Below: linear thermal expansion coefficient at 300 K, formation energy, elastic constant C44 and heat capacity at 300 K for 11 crystals of three elements, as calculated with PBEsol in Quantum ESPRESSO 7.5.

| crystal | linear thermal expansion at 300 K (×10⁻⁶/K) | formation energy (eV/atom) | C44 (GPa) | isobaric heat capacity at 300 K (J/(K·mol of atoms)) |
|---|---|---|---|---|
| CdHgS2 (P3m1) | 2.92 | −0.4006 | 13.73 | 23 |
| Ga2CdSe4 (I-4) | 8.61 | −0.5858 | 30.53 | 24 |
| CaSb2O6 (P-31m) | 7.30 | −1.9348 | 44.05 | 19 |
| GaInN2 (R3m) | 4.35 | −0.2476 | 59.15 | 19 |
| WPbO4 (I4_1/a) | 14.17 | −1.9358 | 23.59 | 20 |
| Ca2AsI (R-3m) | 19.86 | −1.5079 | 19.37 | 25 |
| Al3P2N (P3m1) | 5.94 | −0.5884 | 42.30 | 20 |
| LiGaO2 (R-3m) | 14.50 | −2.0568 | 53.46 | 20 |
| InB2N3 (P3m1) | 6.71 | −0.2376 | 97.67 | 15 |
| NaCaP (P-62m) | 19.01 | −0.8035 | 34.63 | 24 |
| ZrGeO4 (I4_1/a) | 4.44 | −2.6682 | 74.64 | 18 |

The table showed a tendency for the elastic constant C44 to be lower in crystals whose heat capacity at 300 K was higher. Against this tendency, the elastic constant C44 of NaCaP (34.63 GPa) was higher than that of WPbO4 (23.59 GPa), even though NaCaP had the higher heat capacity at 300 K (24 J/(K·mol of atoms) against 20 J/(K·mol of atoms)). The 3 crystals that contain nitrogen had a mean heat capacity at 300 K of 18 J/(K·mol of atoms). The others had a mean of 22 J/(K·mol of atoms).